Volume per atom, net spin moment per atom outside the frozen 4f shells and formation energy of crystals that contain iron

We calculate the volume per atom, net spin moment per atom outside the frozen 4f shells and formation energy of 17 crystals that contain iron with PBE, running VASP 6.6.1, and collect the results in this table.

| crystal | volume per atom (Å³) | net moment per atom, without frozen 4f (μB) | formation energy (eV/atom) |
|---|---|---|---|
| Dy4Fe3C6 (R-3m) | 14.33 | 0.000 | 0.478 |
| SmTbFe (P2_1/c) | 24.19 | 0.000 | 0.143 |
| Tm12Mg2V2Fe (I4/mmm) | 26.53 | 0.049 | 0.087 |
| PrIn2Fe3 (P6/mmm) | 18.82 | 0.990 | 0.051 |
| Sm2Cr2Fe15 (R-3m) | 13.25 | 1.371 | 0.042 |
| Dy6AlIn6Fe16 (Fm-3m) | 17.40 | 1.062 | 0.016 |
| Tm6Be15Fe8 (Fm-3m) | 12.62 | 0.528 | −0.071 |
| Ho5Fe6Co15C4 (P6/mmm) | 12.50 | 0.835 | −0.145 |
| DyFe4Sb12 (Im-3) | 22.65 | 0.057 | −0.162 |
| Tb4Fe7Sn6 (Im-3m) | 19.30 | 0.480 | −0.173 |
| HoSc2FeB4 (C2/m) | 13.79 | 0.156 | −0.233 |
| PrFe4As2 (P4_2/mnm) | 15.56 | 1.284 | −0.382 |
| NdFe9Si4 (I4/mcm) | 12.57 | 0.783 | −0.388 |
| TbAl7Fe5 (Imm2) | 14.46 | 0.648 | −0.394 |
| TmAl8Fe4 (I4/mmm) | 14.49 | 0.405 | −0.429 |
| ErFeGe (Pmc2_1) | 18.08 | 0.000 | −0.511 |
| Tm3Fe2Si3 (Cmcm) | 17.60 | 0.000 | −0.694 |

The formation energy and the volume per atom show no clear relation in this table.